The table below lists the minimum optical phonon frequency and density I have calculated so far for 9 crystals that contain mercury, using PET-MAD-S 1.6+D3(BJ) in UPET 0.3.1. Mean atomic masses follow from the formulas alone. They are not output of the calculations.

| crystal | min. optical phonon at Γ (cm⁻¹) | density (g/cm³) | mean atomic mass (u) |
|---|---|---|---|
| Hg2SeS (P-4m2) | 23 | 7.75 | 128.05 |
| Cd2HgTe2S (Imm2) | 11 | 6.30 | 118.78 |
| CdHgTeSe (R3m) | 24 | 6.81 | 129.89 |
| Hg7Se3S4 (R3m) | 13 | 7.71 | 126.38 |
| HgCdTe2 (P3m1) | 24 | 6.79 | 142.05 |
| Li2MgHgF6 (P4/mmm) | −266 | 3.87 | 35.28 |
| Cs2HgTe2 (Pbam) | 22 | 5.05 | 144.32 |
| HgCdSe2 (Cm) | 22 | 6.79 | 117.74 |
| Cd4HgTe4Se (Imm2) | 17 | 6.17 | 123.96 |

I see a general tendency for a higher minimum optical phonon frequency to go with a higher mean atomic mass. The trend fails for HgCdSe2 and Hg7Se3S4. HgCdSe2 leads in minimum optical phonon frequency, 22 cm⁻¹ to 13 cm⁻¹, and yet its mean atomic mass of 117.74 u is lower than the 126.38 u of Hg7Se3S4. I also found CdHgTeSe and Cs2HgTe2 to go against the trend. The minimum optical phonon frequency of CdHgTeSe is higher, at 24 cm⁻¹ compared with 22 cm⁻¹ for Cs2HgTe2, but its mean atomic mass is lower, at 129.89 u against 144.32 u. Negative numbers in this phonon table stand for imaginary frequencies. Each one tells me that the structure, as given, is not stable.